For this exercise I calculated the formation energy and Fermi velocity of 12 crystals that contain molybdenum with WC, running GPAW, and collected the results in the table below.

\begin{tabular}{lrrr}
\hline
crystal & structure & formation energy (eV/atom) & mean Fermi velocity (×10⁵ m/s) \\
\hline
TiCuMo & half-Heusler & 1.0273 & 1.88 \\
TiAlMo & half-Heusler & 0.5577 & 2.26 \\
TiMoSi & half-Heusler & 0.2840 & 2.24 \\
NbMo & R-3m & 0.2597 & 5.83 \\
TiMo & CsCl type & -0.0489 & 4.18 \\
TiMo & Cmmm & -0.0923 & 4.55 \\
Al2Mo & I4/mmm & -0.0936 & 3.03 \\
TaW2Mo & Pmmm & -0.1090 & 7.57 \\
TiRu2Mo & P4/mmm & -0.2623 & 4.34 \\
TiAlCoMo & Pmmm & -0.2730 & 3.08 \\
NbMoC2 & P4/mmm & -0.2840 & 6.81 \\
ZrMoC2 & P4/mmm & -0.4128 & 6.27 \\
\hline
\end{tabular}

No crystal in the table has a formation energy above that of TiCuMo (1.0273 eV/atom) or below that of ZrMoC2 (−0.4128 eV/atom). In most cases, the crystals whose formation energy is higher are those whose Fermi velocity is lower. Among the exceptions I count NbMo and TiAlCoMo. Here the crystal with the higher formation energy, NbMo (0.2597 eV/atom against −0.2730 eV/atom), has the higher Fermi velocity (5.83 ×10⁵ m/s against 3.08 ×10⁵ m/s).